Using PET-OMat-S as implemented in UPET, we obtain the elastic constant C11, density, Debye temperature and elastic constant C13 of 14 crystals of four elements, shown in the table.

\begin{tabular}{lrrrrr}
\hline
crystal & structure & C11 (GPa) & density (g/cm³) & elastic Debye temperature (K) & C13 (GPa) \\
\hline
Pb4TeSe2S & P4/mmm & 70.88 & 7.737 & 171 & 11.3 \\
MgHgTeSe & P3m1 & 60.15 & 5.613 & 165 & 22.6 \\
Cd6Te3Se2S & P3m1 & 61.97 & 5.331 & 171 & 26.5 \\
MgHgTeSe & P4/mmm & 90.90 & 6.958 & 209 & 31.4 \\
Mg4CdSe3S2 & I-4m2 & 75.96 & 3.275 & 256 & 41.5 \\
SrZnPdGe2 & I-4m2 & 107.38 & 6.605 & 256 & 54.8 \\
Al2CuAsS2 & I-4m2 & 137.07 & 3.512 & 391 & 58.4 \\
TiCrAlC & P-3m1 & 279.46 & 4.598 & 688 & 81.2 \\
ZrTiCr2N4 & P4/mmm & 367.34 & 6.127 & 676 & 83.1 \\
BaFe2PbO6 & P4/mmm & 184.64 & 7.289 & 438 & 88.8 \\
Ti3Co3SiGe2 & P-6 & 260.61 & 6.738 & 482 & 132.6 \\
AlGaIrRu & P4mm & 351.09 & 11.741 & 411 & 141.3 \\
CrWPN & P3m1 & 356.53 & 10.259 & 543 & 171.9 \\
Cr4WMo3N8 & P-3m1 & 412.34 & 8.855 & 717 & 219.8 \\
\hline
\end{tabular}

The data show a broad trend in which the Debye temperature is higher where the elastic constant C11 is higher. AlGaIrRu departs from this trend: its elastic constant C11 is higher than that of Ti3Co3SiGe2 (351.09 GPa against 260.61 GPa), yet its Debye temperature is lower (411 K against 482 K). The highest Debye temperature belongs to Cr4WMo3N8, with 717 K. At the other end, the Debye temperature of MgHgTeSe (P3m1) is lowest, with 165 K.

These calculations do not establish that every crystal listed can be synthesised. Some are known only as theoretical structures.